I calculated the band gaps of 11 crystals of three elements with PBEsol in Quantum ESPRESSO 7.5, and the table below lists the results. Before these runs, the structures were relaxed with rev-vdW-DF2. The mean atomic mass is not a result of the calculations. It follows from the formula.

| crystal | structure | band gap (eV) | mean atomic mass (u) |
|---|---|---|---|
| Ca3SnI8 | P3m1 | 2.021 | 105 |
| WMo3O12 | Pm | 1.326 | 41 |
| WMo3S8 | Imm2 | 0.852 | 61 |
| WMo3Se8 | Imm2 | 0.840 | 92 |
| ZnSnO2 | Pm | 0.695 | 54 |
| PtSnS4 | C2/m | 0.667 | 74 |
| ZnSnO2 | P4mm | 0.000 | 54 |
| MgCdTe2 | P-6m2 | 0.000 | 98 |
| ReSeS | R3m | 0.000 | 99 |
| Sc2Ge3Se6 | R3m | 0.000 | 71 |
| GeSb4Se4 | P-3m1 | 0.000 | 97 |

For WMo3S8 and WMo3Se8 the band gap is almost the same (0.852 eV, 0.840 eV). The mean atomic mass is not: 61 u for WMo3S8, 92 u for WMo3Se8. I checked whether the mean atomic mass tracks the band gap, and in this set it does not in any clear way.